For 10 crystals of four elements I have computed the transverse speed of sound and Poisson's ratio with PBEsol, using the unnamed plane-wave code. The results are collected in the table below. I should add that these calculations say nothing about whether each of these crystals can actually be made. Some are known only from calculations.

| crystal | structure | transverse speed of sound (km/s) | Poisson's ratio |
|---|---|---|---|
| ZrTi2TaN4 | P4mm | 4.43 | 0.2613 |
| HfTi2MoN4 | Pmm2 | 4.28 | 0.2731 |
| NaMoSO | R3m | 3.29 | 0.2672 |
| Ga6Sb2AsP3 | Pm | 2.90 | 0.2452 |
| LiLuRhSb | F-43m | 2.43 | 0.2787 |
| Sc4Au4Ge3Sn | P-43m | 2.28 | 0.3104 |
| BaNa2SiS4 | I-42m | 1.85 | 0.3717 |
| Zn2Hg2TeS3 | P3m1 | 1.63 | 0.3635 |
| Ag2HgSnSe4 | I-42m | 1.44 | 0.3846 |
| Hg4TeSe2S | P3m1 | 1.30 | 0.3755 |

Looking down the table, I see that the crystals with a higher Poisson's ratio mostly show a lower transverse speed of sound. I note an exception in HfTi2MoN4 and Ga6Sb2AsP3. Although HfTi2MoN4 has a higher Poisson's ratio (0.2731) than Ga6Sb2AsP3 (0.2452), its transverse speed of sound of 4.28 km/s is higher than the 2.90 km/s found for Ga6Sb2AsP3.